Using VASP 6.6.1, the effective electron mass, minimum direct gap and effective hole mass were calculated at the BLYP level for 8 crystals of four elements, and the values are summarised in the following table. The structures were not relaxed in this step but had already been optimised with PBE.

```
crystal             electron mass (mₑ)  minimum direct gap (eV)  hole mass (mₑ)
GaIn2BiS6 (R3)                   0.917                     1.44           0.765
Y2NbBiO7 (Imma)                  0.773                     2.22           2.520
GeSnTeS (Cm)                     0.214                     0.56           0.160
Y2TaBiO7 (Imma)                  0.792                     2.27           2.547
Ba2NaLiAs2 (P-62m)               0.218                     0.79           0.281
Ba2HgB2O6 (R-3m)                 0.410                     1.54           1.484
Al3Ga2CuO8 (P1)                  0.595                     0.67           6.088
GaIn2BiSe6 (R3)                  0.253                     0.93           0.595
```

Values of the effective electron mass range from 0.214 mₑ for GeSnTeS to 0.917 mₑ for GaIn2BiS6. In general, the minimum direct gap tends to be larger where the effective electron mass is larger. GaIn2BiS6 and Y2NbBiO7 depart from this pattern: with 0.917 mₑ against 0.773 mₑ, GaIn2BiS6 has the larger effective electron mass, yet its minimum direct gap of 1.44 eV is smaller than the 2.22 eV found for Y2NbBiO7.